Densities of crystals that contain hydrogen

For this table we took 8 crystals that contain hydrogen and ran PBE calculations in the unnamed plane-wave code to get their densities. The mean atomic mass was simply worked out from each formula and was not part of the calculated results.

| crystal | structure | mean atomic mass (u) | density (g/cm³) |
|---|---|---|---|
| Rb2ZrH4 | P4mm | 38.03 | 3.77 |
| K2H | P6/mmm | 26.40 | 1.09 |
| Mg3H8 | P-6m2 | 7.36 | 1.17 |
| Al4H | R-3m | 21.79 | 1.68 |
| RbH2 | R-3m | 29.16 | 2.30 |
| Hf4H3 | P-42m | 102.43 | 12.01 |
| MoH6 | P-3m1 | 14.57 | 2.11 |
| BeH2 | P2_1 | 3.68 | 0.70 |

As a tendency rather than a strict rule, the crystals with the higher mean atomic masses also had the higher densities. Take K2H and MoH6. K2H had a higher mean atomic mass (26.40 u vs. 14.57 u) but a lower density (1.09 g/cm³ vs. 2.11 g/cm³), which went against the trend. Even with heavier atoms, K2H ended up less dense than MoH6, since its volume per atom was 40.15 Å³ and that of MoH6 was only 11.45 Å³.